Here are the volume per atom, elastic constant C12 and Young's modulus I got for 6 crystals of four elements. All values were calculated in UPET with PET-OMAD-S+D3(BJ).

```json
[
  {"crystal": "Mg4AsBr3Cl2 (P-62m)", "volume per atom (Å³)": 25.2, "C12 (GPa)": 43.1, "Young's modulus (GPa)": 27},
  {"crystal": "Al2GaSbAs2 (I-4m2)", "volume per atom (Å³)": 24.1, "C12 (GPa)": 28.2, "Young's modulus (GPa)": 83},
  {"crystal": "GaWBiO6 (P312)", "volume per atom (Å³)": 12.4, "C12 (GPa)": 123.6, "Young's modulus (GPa)": 160},
  {"crystal": "Sc2AlGaN4 (P3m1)", "volume per atom (Å³)": 12.2, "C12 (GPa)": 123.2, "Young's modulus (GPa)": 158},
  {"crystal": "Y2Al2Ga3N7 (R3m)", "volume per atom (Å³)": 10.2, "C12 (GPa)": 146.4, "Young's modulus (GPa)": 292},
  {"crystal": "Zn2Cd4Se3S3 (P3m1)", "volume per atom (Å³)": 23.7, "C12 (GPa)": 51.7, "Young's modulus (GPa)": 50}
]
```

There was a general tendency for a higher elastic constant C12 to go with a smaller volume per atom. Mg4AsBr3Cl2 and Al2GaSbAs2 did not fit this. The elastic constant C12 of Mg4AsBr3Cl2 was higher (43.1 GPa against 28.2 GPa), but its volume per atom was larger, 25.2 Å³ against 24.1 Å³. In terms of volume per atom, Mg4AsBr3Cl2 was at the top with 25.2 Å³ and Y2Al2Ga3N7 at the bottom with 10.2 Å³.

These results said nothing about whether each crystal can actually be made. Some of them exist only on paper.